# Point defects in crystals that contain calcium: defect formation energy, gap between filled and empty levels, maximum shift of a host atom and outward shift of the neighbours

Below are the defect formation energy, gap between filled and empty levels, maximum shift of a host atom and outward shift of the neighbours of 13 point defects in crystals that contain calcium. All values come from calculations with PBE in Quantum ESPRESSO 7.5.

| crystal | crystal structure | defect | defect formation energy (eV) | gap between filled and empty levels (eV) | max. shift of a host atom (Å) | mean outward shift of neighbours (Å) |
|---|---|---|---|---|---|---|
| SrCaC2O6 | Pmc2_1 | Ca vacancy, cell of 39 atoms | 8.826 | 0.000 | 0.43 | 0.274 |
| CaF2 | I4/mmm | Ca vacancy, +1% biaxial strain in the (001) plane, cell of 23 atoms | 13.488 | 0.000 | 0.19 | 0.188 |
| CaAlF5 | C2/c | F vacancy (site 1 of 3), cell of 27 atoms | 6.646 | 0.974 | 0.06 | -0.048 |
| BaCaTi2O6 | P4mm | O vacancy (site 3 of 4), cell of 29 atoms | 5.298 | 0.000 | 0.36 | -0.122 |
| CaSO4 | F-43m | O vacancy, cell of 23 atoms | 3.030 | 4.209 | 0.32 | -0.320 |
| CaCN2 | R-3m | N-on-C antisite, cell of 32 atoms | 3.638 | 0.000 | 0.02 | -0.003 |
| CaSc2CO2 | I4/mmm | C vacancy, cell of 29 atoms | 1.385 | 0.059 | 0.43 | 0.426 |
| Ca2NF | R-3m | N vacancy, cell of 27 atoms | 3.474 | 0.405 | 0.33 | 0.118 |
| CaZnF4 | I4_1/a | Ca vacancy, cell of 23 atoms | 13.394 | 0.051 | 0.56 | 0.296 |
| BaCa2PbO | P4/mmm | Pb vacancy, cell of 29 atoms | 2.321 | 0.000 | 0.41 | 0.007 |
| Ca2Ge | I4/mmm | Ca vacancy, +1.5% biaxial strain in the (001) plane, cell of 23 atoms | 2.690 | 0.000 | 0.20 | 0.114 |
| CaZrNb2O8 | C2 | O vacancy (site 1 of 4), cell of 23 atoms | 5.393 | 0.597 | 0.22 | -0.012 |
| Na2CaOF2 | P4/mmm | Na vacancy, cell of 23 atoms | 2.951 | 0.000 | 0.16 | 0.117 |

Between the outward shift of the neighbours and the defect formation energy, no clear relation can be seen in these results. At 13.488 eV, the defect formation energy of the Ca vacancy in CaF2 is the highest in the set. That of the C vacancy in CaSc2CO2, 1.385 eV, is the lowest. The 5 crystals that contain fluorine have a mean defect formation energy of 7.991 eV, the others one of 4.073 eV.